### Computed shear modulus, longitudinal speed of sound and Poisson's ratio for a set of crystals that contain ruthenium

For each of the 10 crystals that contain ruthenium below, the shear modulus, longitudinal speed of sound and Poisson's ratio were calculated with PBEsol, using VASP.

\begin{tabular}{lrrr}
\hline
crystal & shear modulus (GPa) & longitudinal speed of sound (km/s) & Poisson's ratio \\
\hline
Al2Ru (antifluorite) & 43.2 & 6.061 & 0.36 \\
NiRuSi2 (P4/mmm) & 81.2 & 6.726 & 0.35 \\
NbRuSb (half-Heusler) & 71.0 & 5.543 & 0.33 \\
TiRu2Mo (P4/mmm) & 111.2 & 6.428 & 0.32 \\
Sc3TiRu4 (Im-3m) & 76.2 & 5.914 & 0.31 \\
NiRuGe2 (Pmn2\_1) & 88.2 & 5.735 & 0.29 \\
TaRuN (P4/nmm) & 165.8 & 6.246 & 0.28 \\
Al3CuRu (I4mm) & 81.2 & 6.592 & 0.28 \\
Al3RhRu2 (P-3m1) & 122.1 & 6.851 & 0.26 \\
Al2Ru (Fddd) & 109.9 & 7.221 & 0.25 \\
\hline
\end{tabular}

Of the crystals listed, Al2Ru (antifluorite) has the highest Poisson's ratio (0.36) and Al2Ru (Fddd) the lowest (0.25). There is a broad tendency for the Poisson's ratio to fall as the shear modulus rises, with some exceptions. TiRu2Mo and Al3CuRu run against this trend. The shear modulus of TiRu2Mo is higher (111.2 GPa versus 81.2 GPa), while its Poisson's ratio is higher (0.32 versus 0.28). A similar shear modulus does not guarantee a similar Poisson's ratio: TiRu2Mo and Al2Ru (Fddd) have a shear modulus of 111.2 GPa and 109.9 GPa, but a Poisson's ratio of 0.32 and 0.25.